Crystals that contain nitrogen: minimum direct gaps

Calculated data: minimum direct gaps of 7 crystals that contain nitrogen. Method: rSCAN. Program: VASP. Relaxation of the structures was done earlier, with PBE. Mean atomic mass does not depend on the calculations. The formula fixes it.

```
crystal    structure  minimum direct gap (eV)  mean atomic mass (u)
Ag3NO4         P-43n                      0.3                    50
GaN         wurtzite                      2.1                    42
ZnSiN2        P2_1/c                      3.6                    30
ScGaN2         P-3m1                      1.4                    36
Al2Ga6P7N         Pm                      1.0                    44
Al3GaB2N6       P3m1                      4.0                    21
AlGa2P2N          Cm                      0.8                    40
```

A higher mean atomic mass mostly goes with a smaller minimum direct gap in this table. GaN goes against this: its mean atomic mass is higher than that of ScGaN2 (42 u against 36 u), yet its minimum direct gap is larger (2.1 eV against 1.4 eV). The largest minimum direct gap is that of Al3GaB2N6, at 4.0 eV. The smallest minimum direct gap is that of Ag3NO4, at 0.3 eV.